### Electron affinity, ionisation energy and mean nearest-neighbour distance across a set of films that contain zinc

Calculations with r2SCAN+rVV10 in the unnamed plane-wave code provide the electron affinity, ionisation energy and mean nearest-neighbour distance of the 14 films that contain zinc gathered in the table below.

| crystal | crystal structure | film | electron affinity (eV) | ionisation energy (eV) | mean nearest-neighbour distance (Å) |
|---|---|---|---|---|---|
| MgZn2Te3(11-20) | P3m1 | 4.4 Å | 2.809 | 5.81 | 2.591 |
| MgZnO2(010) | Pmc2_1 | 16.8 Å | 3.059 | 5.17 | 1.937 |
| Zn2AsBr(11-20) | R3m | 4.0 Å | 3.179 | 5.97 | 2.363 |
| MgZnTe2(110) | I-42d | 15.5 Å | 3.195 | 5.75 | 2.651 |
| ZnS(11-20) | wurtzite | 7.7 Å | 3.237 | 6.48 | 2.266 |
| HgZnTe2(11-20) | R3m | 4.5 Å | 3.506 | 5.42 | 2.620 |
| MgZn3O4(11-20) | P3m1 | 6.6 Å | 3.810 | 6.01 | 1.899 |
| Zn4TeSe2S(100) | I-42m | 14.2 Å | 3.830 | 4.83 | 2.355 |
| ZnMoN2(11-20) | P6_3/mmc | 7.2 Å | 3.989 | 4.06 | 1.928 |
| ZnInAsTe(11-20) | R3m | 10.7 Å | 4.117 | 5.26 | 2.518 |
| ZnTe(11-20) | P6_422 | 11.4 Å | 4.301 | 5.03 | 2.612 |
| ZnSnAsP(010) | Cc | 12.2 Å | 4.492 | 5.22 | 2.414 |
| Mg2ZnHgO4(010) | Amm2 | 12.0 Å | 4.827 | 5.68 | 1.963 |
| Y2ZnNiO6(11-20) | R-3 | 10.9 Å | 5.764 | 6.64 | 1.939 |

The electron affinities range from 2.809 eV for MgZn2Te3(11-20) up to 5.764 eV for Y2ZnNiO6(11-20). No clear connection between the mean nearest-neighbour distance and the electron affinity can be made out in this table. A similar mean nearest-neighbour distance does not imply a similar electron affinity, as MgZn2Te3(11-20) and ZnTe(11-20) show: their mean nearest-neighbour distances of 2.591 Å and 2.612 Å nearly coincide, while their electron affinities are 2.809 eV and 4.301 eV. Grouping the crystals shows a mean electron affinity of 4.365 eV for the 4 that contain oxygen, set against 3.665 eV for all the others.